I calculated the defect formation energy and maximum shift of a host atom of 11 point defects in crystals that contain silicon with MACE-MPA-0, using MACE, and put the results in the table below.

| crystal | crystal structure | defect | defect formation energy (eV) | max. shift of a host atom (Å) |
|---|---|---|---|---|
| Si2GeN4 | I-42d | Ge-on-Si antisite, cell of 28 atoms | 2.484 | 0.09 |
| Si3GeO8 | P2/m | Si vacancy (site 2 of 2), cell of 47 atoms | 13.155 | 0.17 |
| Si14SnC | P-42m | Si vacancy (site 3 of 5), cell of 31 atoms | 2.253 | 0.39 |
| SiC | wurtzite | C interstitial, cell of 37 atoms | 4.681 | 0.57 |
| WMoSi3Ge | P4mm | Si-on-Ge antisite, cell of 24 atoms | −0.605 | 0.03 |
| Sc2AlSi2 | P4/mbm | Si vacancy, cell of 29 atoms | 1.561 | 0.08 |
| Si5Ge2 | Cm | Ge-on-Si antisite (site 2 of 10), cell of 42 atoms | 0.015 | 0.03 |
| Ti4Si3Ge | Fmmm | Ge vacancy, cell of 31 atoms | 1.521 | 0.12 |
| Zn2SiO4 | I-42d | Cu interstitial, cell of 29 atoms | 3.042 | 1.28 |
| NbSi2C3 | P3m1 | Si vacancy (site 1 of 2), cell of 23 atoms | 5.799 | 0.42 |
| WSiGe | I4mm | Si vacancy, cell of 26 atoms | 1.272 | 0.23 |

- The defect formation energy ranges from −0.605 eV for the Si-on-Ge antisite in WMoSi3Ge up to 13.155 eV for the Si vacancy in Si3GeO8.
- Crystals with a larger maximum shift of a host atom mostly have a higher defect formation energy as well, though not in every case.
- It doesn't hold for every pair. For the Cu interstitial in Zn2SiO4 I get a maximum shift of a host atom of 1.28 Å and a defect formation energy of 3.042 eV, for the Si vacancy in Si3GeO8 a maximum shift of a host atom of 0.17 Å and a defect formation energy of 13.155 eV, so the Cu interstitial in Zn2SiO4 has the larger maximum shift of a host atom but its defect formation energy is lower.

These are neutral defects. Their energies are for atoms exchanged with the pure elements.